Table of volume per atom and band gap for crystals that contain titanium

Using the unnamed code with HSE06, the volume per atom and band gap were computed for 9 crystals that contain titanium. The table below summarises the results.

```
crystal            volume per atom (Å³)  band gap (eV)
CaTiS3 (I4/mcm)                   20.00            0.6
TiTaSi4 (F222)                    14.14            0.0
TiTaSi4 (P2/c)                    14.13            0.0
TiSi2 (Cmcm)                      14.00            0.0
Ti4ZnPbN2 (P-6m2)                 13.93            0.0
TiSi2 (Fddd)                      13.87            0.0
Zr2TiSnO8 (Pmma)                  11.99            3.6
ZrTiO4 (Pmma)                     11.57            3.4
Ti3CrN4 (Pm-3m)                    9.20            0.0
```

No clear relation between the volume per atom and the band gap was apparent in this table. The largest volume per atom in the table was that of CaTiS3 (20.00 Å³), and the smallest was that of Ti3CrN4 (9.20 Å³).